### Computed elastic constant C11 and lattice parameter a of crystals with the rock-salt structure

For 8 crystals with the rock-salt structure, the elastic constant C11 and lattice parameter a given here were computed with r2SCAN, using the unnamed code.

| crystal | C11 (GPa) | a (Å) |
|---|---|---|
| ThC | 227.14 | 5.363 |
| CdO | 222.33 | 4.706 |
| ThTe | 218.08 | 6.321 |
| ScSe | 210.83 | 5.461 |
| SnN | 206.45 | 4.854 |
| TlCl | 47.78 | 6.436 |
| TlBr | 44.11 | 6.685 |
| TlI | 39.93 | 7.052 |

The highest elastic constant C11 in the set belongs to ThC (227.14 GPa), and the lowest belongs to TlI (39.93 GPa). The elastic constant C11 and the lattice parameter a largely move against each other, and a smaller lattice parameter a is found mostly among the crystals whose elastic constant C11 is higher. Compare ThTe with SnN. The former has the higher elastic constant C11, 218.08 GPa against 206.45 GPa, but its lattice parameter a is larger, 6.321 Å against 4.854 Å. A near match in elastic constant C11 (222.33 GPa for CdO, 218.08 GPa for ThTe) does not carry over to the lattice parameter a, which is 4.706 Å for CdO and 6.321 Å for ThTe. The 3 crystals that contain thallium have a mean elastic constant C11 of 43.94 GPa, while the remaining ones average 216.97 GPa.